### Table of volume per atom and density of states near the Fermi level for crystals of space group Imm2

Table lists 7 crystals of space group Imm2 with volume per atom and density of states near the Fermi level, calculated with rev-vdW-DF2 in VASP 6.6.1. Note on mean atomic mass: derived from the formula only.

| crystal | volume per atom (Å³) | mean atomic mass (u) | DOS within 0.2 eV of the Fermi level (states/eV per atom) |
|---|---|---|---|
| Si2SnC3 | 14.277 | 35.15 | 0.27 |
| SnC | 17.865 | 65.36 | 0.26 |
| HfSi4Ge2C3 | 14.747 | 47.21 | 0.24 |
| ZrSi4Ge2C3 | 14.844 | 38.49 | 0.26 |
| Ge3C2 | 14.176 | 48.38 | 0.16 |
| Sn3C2 | 19.041 | 76.03 | 0.43 |
| Si3C2 | 12.303 | 21.66 | 0.14 |

Of all entries, Sn3C2 has the highest density of states near the Fermi level and Si3C2 the lowest (0.43 states/eV per atom and 0.14 states/eV per atom). Crystals with a higher density of states near the Fermi level mostly have a larger volume per atom as well. Exception: Si2SnC3 has the higher density of states near the Fermi level (0.27 states/eV per atom vs 0.26 states/eV per atom for SnC), but its volume per atom is smaller (14.277 Å³ vs 17.865 Å³).